**Crystals of space group P4/mmm that contain tellurium: mean nearest-neighbour distance, lattice parameter c and formation energy**

Each row gives one of 7 crystals of space group P4/mmm that contain tellurium. The columns hold the mean nearest-neighbour distance, lattice parameter c and formation energy, as calculated with r2SCAN+rVV10 in VASP 6.6.1.

```
crystal  mean nearest-neighbour distance (Å)  c (Å)  formation energy (eV/atom)
Ge2TeSe                               2.8931   5.79                      -0.061
AgBiTe2                               3.0831   6.17                      -0.075
Sn2TeSe                               3.0811   6.18                      -0.333
MgSnTe2                               3.0734   6.15                      -0.597
Cd2TeSe                               2.9338   5.88                      -0.480
Pb2TeSe                               3.1638   6.33                      -0.564
SrMgTe2                               3.1853   6.38                      -1.373
```

A larger lattice parameter c usually goes with a larger mean nearest-neighbour distance here. This is a tendency, not a strict rule. Compare Sn2TeSe with AgBiTe2. The lattice parameter c of Sn2TeSe is larger, at 6.18 Å versus 6.17 Å. Its mean nearest-neighbour distance, at 3.0811 Å versus 3.0831 Å, is smaller all the same. SrMgTe2 has the largest lattice parameter c in the table, at 6.38 Å. Ge2TeSe has the smallest, at 5.79 Å. Ge2TeSe 5.79 Å, Sn2TeSe 6.18 Å, Pb2TeSe 6.33 Å: one element is replaced by the one below it in the same group. The lattice parameter c goes up every time. Averaged over the 4 crystals that contain selenium, the lattice parameter c is 6.04 Å. Averaged over all others, it is 6.23 Å.